# Computed mean nearest-neighbour distance and formation energy for crystals of space group I4/mmm

The mean nearest-neighbour distance and formation energy shown here for 8 crystals of space group I4/mmm were not measured but calculated, with PBE+D3(BJ) as implemented in VASP.

\begin{tabular}{lrr}
\hline
crystal & mean nearest-neighbour distance (Å) & formation energy (eV/atom) \\
\hline
Nb2PbBi2O9 & 2.113 & -2.0354 \\
Nb2PbSb2O9 & 2.094 & -1.9698 \\
Nb2PbAs2O9 & 2.028 & -1.8127 \\
Hf2CS2 & 2.369 & -0.9107 \\
TlI3 & 3.283 & -0.5519 \\
Hf2Te2C & 2.514 & -0.4912 \\
PdBi2 & 2.969 & -0.2398 \\
CuBi2 & 2.936 & 0.1823 \\
\hline
\end{tabular}

On the whole, the mean nearest-neighbour distance increased with the formation energy, so that crystals with a higher formation energy mostly had a larger mean nearest-neighbour distance. An exception to this tendency was Nb2PbAs2O9: its formation energy was higher than that of Nb2PbBi2O9 (-1.8127 eV/atom against -2.0354 eV/atom), yet its mean nearest-neighbour distance was smaller (2.028 Å against 2.113 Å). The formation energy was highest for CuBi2, at 0.1823 eV/atom, and lowest for Nb2PbBi2O9, at -2.0354 eV/atom.